### Table of crystals of four elements with formation energy, minimum direct gap and density

The table holds 8 crystals of four elements. It lists their formation energy, minimum direct gap and density. CP2K was used to compute these with PBE+D3.

```
crystal	formation energy (eV/atom)	minimum direct gap (eV)	density (g/cm³)
MgZnSn2O6 (R3)	-1.7281	1.776	5.9
MgZnSn2O4 (I4mm)	-1.3819	1.549	4.7
BiSbSe2Cl2 (P2_1/m)	-0.6312	1.438	5.4
Zn4SiSnO8 (F-43m)	-1.6526	1.272	5.8
AlGa2InS6 (Cm)	-0.7564	1.219	3.9
Li4PbSe2I2 (P4/mmm)	-1.1027	0.759	4.4
AlGaIn2S6 (P-6m2)	-0.7340	0.223	4.1
AlGaInSb3 (Cm)	-0.1616	0.151	5.0
```

AlGaInSb3 has the highest formation energy in the table, at -0.1616 eV/atom. MgZnSn2O6 has the lowest, at -1.7281 eV/atom. Crystals with a higher formation energy mostly have a smaller minimum direct gap. This is a tendency, not a strict rule. BiSbSe2Cl2 and Li4PbSe2I2 go against this tendency. BiSbSe2Cl2 has the higher formation energy, -0.6312 eV/atom against -1.1027 eV/atom. Yet its minimum direct gap is larger, 1.438 eV against 0.759 eV.

Whether each of these crystals can be made remains open. Such calculations do not answer it. Some exist only on paper.